The formation energy and lattice parameter a below were calculated for 18 crystals of space group P-31c with PBE+U, using VASP 6.6.1. The mean atomic mass column is derived from the formula, not computed.

| crystal | mean atomic mass (u) | formation energy (eV/atom) | a (Å) |
|---|---|---|---|
| VCdCuF6 | 38 | -2.49 | 5.444 |
| LaVBiO6 | 55 | -2.46 | 5.473 |
| VZnAgF6 | 38 | -2.51 | 5.500 |
| MgNiAgF6 | 34 | -2.46 | 5.324 |
| TmCrTeO6 | 49 | -2.55 | 5.170 |
| SrCrInF6 | 41 | -3.16 | 6.077 |
| YFeTeO6 | 41 | -2.35 | 5.209 |
| MnAg5BiO6 | 69 | -0.94 | 5.907 |
| SrNiAgF6 | 41 | -2.63 | 5.604 |
| CaNiAgF6 | 36 | -2.62 | 5.522 |
| NaMgVF6 | 24 | -3.37 | 5.312 |
| LiVPbF6 | 42 | -3.07 | 5.342 |
| ZnTlCoF6 | 49 | -2.24 | 5.609 |
| GdVWO6 | 54 | -2.84 | 5.239 |
| GdCrTeO6 | 48 | -2.52 | 5.206 |
| YCoWO6 | 48 | -2.50 | 5.043 |
| LiNiHgF6 | 42 | -2.15 | 5.200 |
| LiVCdF6 | 32 | -3.00 | 5.236 |

Across these crystals, formation energy and lattice parameter a do not follow each other in any clear way. Of the crystals, 3 contain tellurium. Their mean lattice parameter a is 5.195 Å, against 5.455 Å for the others.